Distance to the site's neighbours and density of states near the Fermi level across point defects in crystals that contain tin

This section reports the distance to the site's neighbours and density of states near the Fermi level of 12 point defects in crystals that contain tin. The values were computed at the PBEsol level using VASP.

```
crystal,crystal structure,defect,mean distance to neighbours (Å),DOS within 0.4 eV of the Fermi level (states/eV per atom)
SnO,–,"25% N, sheet",2.19,0.437
NbSnS2,P6_3/mmc,25% O,2.19,0.297
Hf2SnC,P6_3/mmc,25% Y,2.43,0.333
Si3Ge3Sn4,Imm2,25% As,2.50,0.247
Sc2SnS4,P4/mmm,25% N,2.57,0.131
SiGeSn,P3m1,"Bi-doped, cell of 24 atoms",2.70,0.204
Cu3Sn,P6_3/mmc,"Sb-doped, cell of 24 atoms",2.75,0.256
SiGe2Sn,P3m1,25% Bi,2.78,0.226
AuSn4,Ccce,25% Pt,2.80,0.409
Pt3Sn,Cmmm,"Bi-doped, −1.5% biaxial strain in the (110) plane, cell of 32 atoms",2.87,0.369
InAg2Sn,P4/mmm,12.5% Al,2.96,0.328
Mg2Sn,antifluorite,"Bi-doped, cell of 24 atoms",3.03,0.150
```

The density of states near the Fermi level ranges from 0.131 states/eV per atom for Sc2SnS4 with 25% N to 0.437 states/eV per atom for SnO with 25% N. Knowing the density of states near the Fermi level of a crystal in this table says little about its distance to the site's neighbours. Hf2SnC with 25% Y and InAg2Sn with 12.5% Al have nearly the same density of states near the Fermi level, at 0.333 states/eV per atom and 0.328 states/eV per atom. Their distances to the site's neighbours, however, differ clearly: 2.43 Å and 2.96 Å.